## Table of density of states near the Fermi level and work function, films that contain hafnium

The table holds calculated density of states near the Fermi level and work function of 10 films that contain hafnium. Method: optB88-vdW. Program: SIESTA 5.4.2. Before these calculations, the structures had been relaxed with PBEsol.

| crystal | crystal structure | film | DOS within 0.2 eV of the Fermi level (states/eV per atom) | work function (eV) |
|---|---|---|---|---|
| Hf4ZnAu(110) | – | 9 Å, Zn at the surface | 1.388 | 3.550 |
| Hf2Au(110) | – | 9 Å, Au at the surface | 1.337 | 3.577 |
| Hf4CdAu(110) | – | 9 Å, Cd at the surface | 1.291 | 4.009 |
| ScHfSi(11-20) | P6_3/mmc | 9.3 Å | 1.155 | 2.873 |
| Zr2HfTiN2(010) | Amm2 | 15.2 Å | 0.753 | 2.807 |
| HfTiSi4(110) | F222 | 6.3 Å | 0.517 | 3.944 |
| HfTiSi2Ge2(110) | F222 | 4.3 Å | 0.493 | 4.100 |
| HfNiSi4(11-20) | R-3m | 7.3 Å | 0.437 | 4.516 |
| Zr2HfTi3N6(100) | C2/m | 9.3 Å | 0.385 | 2.744 |
| HfNbN2(001) | Pmmn | 10.5 Å | 0.384 | 3.180 |

In this table, the work function does not follow the density of states near the Fermi level in any clear way.